# Crystals of space group P4/mmm: elastic constant C11, elastic constant C33 and Young's modulus

The following table reports calculated elastic constant C11, elastic constant C33 and Young's modulus for 9 crystals of space group P4/mmm. The calculations were made with PET-MAD-S 1.6+D3(BJ), and UPET was used throughout.

| crystal | C11 (GPa) | C33 (GPa) | Young's modulus (GPa) |
|---|---|---|---|
| YAlN2 | 378.70 | 374 | 342 |
| Ba2ZrSnO6 | 310.96 | 320 | 255 |
| Ba2TiSnO6 | 309.05 | 311 | 273 |
| ScAl2F9 | 296.74 | 299 | 157 |
| Al2InF9 | 287.25 | 293 | 138 |
| Rb2MgZnF6 | 138.52 | 139 | 118 |
| SrCa2AsN | 147.10 | 137 | 117 |
| Rb2BaZnF6 | 95.61 | 95 | 42 |
| Cs2CdCl2F2 | 50.25 | 39 | 19 |

Crystals with a higher elastic constant C33 tend, on the whole, to have a higher elastic constant C11 as well. An exception is found in Rb2MgZnF6 and SrCa2AsN. The elastic constant C33 of Rb2MgZnF6 is higher (139 GPa against 137 GPa), but its elastic constant C11, at 138.52 GPa, is lower than that of SrCa2AsN, at 147.10 GPa. The values of elastic constant C11 lie between 50.25 GPa, found for Cs2CdCl2F2, and 378.70 GPa, found for YAlN2. The mean elastic constant C11 is 320.90 GPa for the 3 crystals that contain aluminium, as against 175.25 GPa for the rest of the table.